Crystals that contain cadmium: elastic constant C44 and band gap

For 9 crystals that contain cadmium I have put together the elastic constant C44 and band gap below. None of these numbers are measured. They come from WC calculations run in SIESTA.

```
crystal      structure  C44 (GPa)  band gap (eV)
Zn3CdSeS3         P3m1       16.8           0.81
CdSnSb2          I-42d       23.1           0.00
MgCdO2           P-4m2       45.6           1.00
CdSe2             Pa-3       21.9           0.62
Zn3CdS4           P3m1       21.5           1.68
CdSe       zinc blende       20.8           0.60
CdSe         rock salt       22.6           0.00
Cd2Rh           P4/mmm       60.0           0.00
CdTe         rock salt       16.0           0.00
```

The band gap does not follow the elastic constant C44 in any obvious way in this set. A similar elastic constant C44 does not guarantee a similar band gap. CdSe2 and Zn3CdS4 sit at 21.9 GPa and 21.5 GPa, yet their band gap values are 0.62 eV and 1.68 eV.